### Table: volume per atom and minimum optical phonon frequency, crystals of space group R3m

Calculated volume per atom and minimum optical phonon frequency for 15 crystals of space group R3m (PET-MAD-S 1.6, UPET).

```
crystal,volume per atom (Å³),min. optical phonon at Γ (cm⁻¹)
NbAuGeC,17.8,54
InTlPN,21.1,51
Zn2Pb2As3P,26.0,29
Ba2AuN,28.0,44
GaInN2,13.5,107
Si6GeSn3,24.5,41
NaAsNF,12.8,110
Li4MgHg2Ge,17.6,43
Al7P3N4,14.1,63
HfTiN2,13.3,137
TiNb4C2N3,10.9,88
Al2GaIn2P5,22.5,44
AgInTe2,34.1,27
MgCdSe2,27.5,47
Si6Ge7Sn,22.4,36
```

- Range of minimum optical phonon frequency: from 27 cm⁻¹ for AgInTe2 up to 137 cm⁻¹ for HfTiN2.
- Where the volume per atom is larger, the minimum optical phonon frequency tends to be lower.
- Against the trend, MgCdSe2 has a minimum optical phonon frequency of 47 cm⁻¹, higher than the 36 cm⁻¹ of Si6Ge7Sn, even though its volume per atom of 27.5 Å³ is larger than the 22.4 Å³ of Si6Ge7Sn.
- Averaged over the 7 crystals that contain nitrogen, the minimum optical phonon frequency is 86 cm⁻¹. The remaining crystals average 40 cm⁻¹.